Films with (11-20) faces: net spin moment per atom, work function and mean nearest-neighbour distance

This page gathers net spin moment per atom, work function and mean nearest-neighbour distance for 6 films with (11-20) faces. None of these numbers are measured. They come from PBEsol calculations run in GPAW.

```
crystal         crystal structure   film  net moment per atom (μB)  work function (eV)  mean nearest-neighbour distance (Å)
FeNi(11-20)               WC type  8.6 Å                      1.69                4.41                                 2.43
MnCdTe2(11-20)              P-3m1  8.3 Å                      1.25                4.94                                 2.82
MnZnO2(11-20)               P-6m2  7.1 Å                      1.22                3.45                                 2.00
TiCrSe2(11-20)              P-3m1  7.1 Å                      1.01                4.21                                 2.48
VSe(11-20)              NiAs type  5.5 Å                      0.28                4.39                                 2.37
V2C(11-20)              CdI2 type  7.2 Å                      0.17                3.79                                 1.98
```

The largest mean nearest-neighbour distance in the table belongs to MnCdTe2(11-20) (2.82 Å). The smallest mean nearest-neighbour distance belongs to V2C(11-20) (1.98 Å). If you compare pairs of crystals, the one with the larger mean nearest-neighbour distance mostly also has the larger work function. Not every pair follows this. For MnZnO2(11-20) the mean nearest-neighbour distance is 2.00 Å and the work function is 3.45 eV. For V2C(11-20) they are 1.98 Å and 3.79 eV. So the larger mean nearest-neighbour distance here comes with the smaller work function.